# Computed densities of states near the Fermi level of selected crystals that contain niobium

The table lists the densities of states near the Fermi level of 14 crystals that contain niobium, calculated with revPBE in GPAW 26.7.0. The crystal structures had been relaxed beforehand with PBE. The mean atomic mass is not a result of the calculations but follows directly from the chemical formula.

```
crystal            mean atomic mass (u)  DOS within 0.2 eV of the Fermi level (states/eV per atom)
Sr2TiNbO6 (I4/m)                  41.20                                                       0.22
NbO2 (I4_1/amd)                   41.63                                                       0.26
TiNbSi3Ge (C2)                    49.61                                                       0.27
NbMn2AlS6 (R3)                    42.21                                                       0.31
TaNbC2 (R-3m)                     74.47                                                       0.35
TaNb2N3 (Immm)                    68.13                                                       0.46
Mg2NbGeO6 (R3)                    31.01                                                       0.47
NbC (zinc blende)                 52.46                                                       0.50
NbVN2 (P3m1)                      42.97                                                       0.55
Nb3VN4 (Pm-3m)                    48.21                                                       0.56
TaNb2P3 (Immm)                    76.61                                                       0.66
TaNbTe5 (Pm)                     130.27                                                       0.72
Hf2NbSe6 (Immm)                  102.63                                                       0.81
NbMn (R-3m)                       73.92                                                       0.98
```

For the majority of entries, a higher density of states near the Fermi level is accompanied by a higher mean atomic mass. Comparing Nb3VN4 with TaNbC2 gives a counterexample. The density of states near the Fermi level of Nb3VN4 (0.56 states/eV per atom) exceeds that of TaNbC2 (0.35 states/eV per atom), while the mean atomic mass of Nb3VN4 (48.21 u) is lower than that of TaNbC2 (74.47 u). NbMn has the highest density of states near the Fermi level in the table (0.98 states/eV per atom), and Sr2TiNbO6 the lowest density of states near the Fermi level (0.22 states/eV per atom). The mean density of states near the Fermi level is 0.32 states/eV per atom among the 3 crystals that contain oxygen and 0.56 states/eV per atom among the remainder.